The table below lists the density and density of states near the Fermi level of 8 crystals of space group C2/m that contain antimony, all calculated with PBEsol in Quantum ESPRESSO 7.5.

```
crystal      density (g/cm³)  DOS within 0.2 eV of the Fermi level (states/eV per atom)
InPt4Sb               14.794                                                       0.39
Y3Ga2Ir2Sb2            9.361                                                       0.47
Zr6AlSb                6.849                                                       1.09
BaSb2                  5.979                                                       0.43
TaSb2                 10.628                                                       0.13
Ni3Sn2Sb2              8.767                                                       0.42
In2Ni3Sb2              8.731                                                       0.42
In2Au3Sb              12.436                                                       0.36
```

Where the density of states near the Fermi level is higher, the density is mostly lower. InPt4Sb and TaSb2 run against this tendency: the density of states near the Fermi level of InPt4Sb is higher (0.39 states/eV per atom against 0.13 states/eV per atom), yet its density is higher (14.794 g/cm³ against 10.628 g/cm³). A mean density of 11.987 g/cm³ is found for the 3 crystals that contain indium, compared with 8.317 g/cm³ for the others.